### Calculated volume per atom and bulk modulus of crystals that contain aluminium

The calculations used MACE-MPA-0 as implemented in MACE. They were carried out for 12 crystals that contain aluminium. The table gives the resulting volume per atom and bulk modulus.

```
crystal        structure  volume per atom (Å³)  bulk modulus (GPa)
LaScAlBiO6            R3                  13.3               135.5
Lu2YAlO6             R32                  13.6               125.6
ZnAlAsSe             R3m                  23.5                69.3
AlGaSbP             Pmm2                  24.8                65.7
Al2CoRh           P4/mmm                  12.6               197.3
TiAl2RuW            I4mm                  15.0               199.2
ScAlGa4In2O12         P1                  11.9               130.3
CaAl2C2             P2/m                  14.7               103.5
AlInSbN             P3m1                  22.3                60.2
AlGa                R-3m                  17.3                71.0
Sc4Al3N7             R3m                  10.2               219.7
AlFe2Mo          Heusler                  12.6               212.2
```

Where the bulk modulus is higher, the volume per atom is mostly smaller. TiAl2RuW does not fit this pattern when set beside ScAlGa4In2O12. Its bulk modulus is higher, 199.2 GPa against 130.3 GPa. Its volume per atom is larger, 15.0 Å³ against 11.9 Å³. Sc4Al3N7 has the highest bulk modulus of the table, 219.7 GPa. AlInSbN has the lowest, 60.2 GPa. Split the table into the 3 crystals that contain gallium and the others. The mean bulk modulus is 89.0 GPa in the first group. It is 146.9 GPa in the second.